### Results for sheets that contain bismuth: electron affinity, minimum direct gap and ionisation energy

The table below lists the electron affinity, minimum direct gap and ionisation energy I have calculated so far for 10 sheets that contain bismuth, using r2SCAN+rVV10 in VASP. All structures were relaxed beforehand with r2SCAN+D3(BJ), and I kept them fixed for the calculations reported here.

| crystal | form | electron affinity (eV) | minimum direct gap (eV) | ionisation energy (eV) |
|---|---|---|---|---|
| LuBiS2O | 2 layers | 4.17 | 0.8 | 4.923 |
| BiSb5Te9 | 2 layers | 4.32 | 0.6 | 4.957 |
| AgBiCl2O | single layer | 3.63 | 1.5 | 4.982 |
| Bi2Sb2Te5Se | 3 layers | 4.57 | 0.5 | 5.050 |
| Bi2S2O | 2 layers | 4.23 | 0.9 | 5.120 |
| SrBiS2F | single layer | 4.19 | 1.1 | 5.302 |
| Bi2Te2S | single layer | 4.48 | 1.5 | 5.674 |
| BiSbTeSe2 | parallel, Se over Se | 4.69 | 1.2 | 5.703 |
| Bi2Se3 | 2 layers | 5.06 | 0.8 | 5.884 |
| Bi2S3 | 3 layers | 5.29 | 1.0 | 6.334 |

Broadly, a crystal with a larger electron affinity also has a higher ionisation energy in these results. The trend does not hold for BiSb5Te9 and SrBiS2F. Although the electron affinity of BiSb5Te9 is larger (4.32 eV compared with 4.19 eV), its ionisation energy of 4.957 eV is lower than the 5.302 eV of SrBiS2F. The electron affinity ranges from 3.63 eV for AgBiCl2O to 5.29 eV for Bi2S3. The 3 crystals that contain oxygen have a mean electron affinity of 4.01 eV, while the others average 4.66 eV.